Take 18 crystals of three elements. Their net spin moments per atom were worked out with LAK in VASP, and that is what the table shows. The geometries used here come from an earlier relaxation with PBEsol. We didn't calculate the mean atomic mass. You can read it off the chemical formula.

| crystal | structure | mean atomic mass (u) | net moment per atom (μB) |
|---|---|---|---|
| NdFeO3 | cubic perovskite | 50 | 1.509 |
| InFeCo2 | Heusler | 72 | 1.397 |
| NbCo4W | F-43m | 85 | 1.340 |
| LiFe6Ge4 | R-3m | 58 | 1.316 |
| MnZnTe2 | R3m | 94 | 1.250 |
| FeCO3 | R-3c | 23 | 0.800 |
| LiFeAs | P4/nmm | 46 | 0.761 |
| Cr3Fe2O8 | R3m | 30 | 0.615 |
| PrRu3B2 | P6/mmm | 78 | 0.297 |
| PdRuSi | P-62m | 79 | 0.266 |
| NaTiSe2 | R-3m | 57 | 0.250 |
| Al5CoW2 | P4/mmm | 70 | 0.247 |
| CoNi3Cu8 | Pm-3m | 62 | 0.175 |
| ZrVSe4 | Pc | 76 | 0.168 |
| TaVSe5 | Pmc2_1 | 90 | 0.099 |
| CrWSe6 | P4/nmm | 89 | 0.073 |
| CrWS6 | P4/nmm | 54 | 0.068 |
| CrAgO2 | C2/m | 48 | 0.000 |

If you run down the column, NdFeO3 has the largest net spin moment per atom at 1.509 μB, and CrAgO2 has the smallest at 0.000 μB. Knowing the mean atomic mass of a crystal here doesn't tell you much about its net spin moment per atom, since the two aren't related in any obvious way.